## Table of formation energy, volume per atom and density of states near the Fermi level for crystals of space group Imm2

Here we compare 9 crystals of space group Imm2. For each one the table gives the formation energy, volume per atom and density of states near the Fermi level. The values come from PBEsol calculations in VASP 6.6.1.

```
crystal    formation energy (eV/atom)  volume per atom (Å³)  DOS within 0.2 eV of the Fermi level (states/eV per atom)
Au2GeSe3                        −0.02                  24.8                                                       0.29
Ca2MgCdPd                       −0.42                  24.7                                                       0.60
Si3Sn7                           0.15                  23.9                                                       0.51
CaAl2In2                        −0.16                  23.9                                                       0.29
HfTi3                            0.03                  17.9                                                       1.06
TiNbMo2                         −0.13                  15.9                                                       0.84
Ti2NbMoN2                       −1.08                  12.5                                                       0.86
TaNbWC3                         −0.38                  10.7                                                       0.39
HfTi2CN2                        −1.63                  10.3                                                       0.36
```

- Compare Au2GeSe3 with Ca2MgCdPd. The volume per atom is almost equal (24.8 Å³ and 24.7 Å³). The density of states near the Fermi level is not (0.29 states/eV per atom and 0.60 states/eV per atom).
- In this table the volume per atom and the density of states near the Fermi level show no clear relation.
- The 4 crystals that contain titanium have a mean density of states near the Fermi level of 0.78 states/eV per atom. The others have a mean of 0.42 states/eV per atom.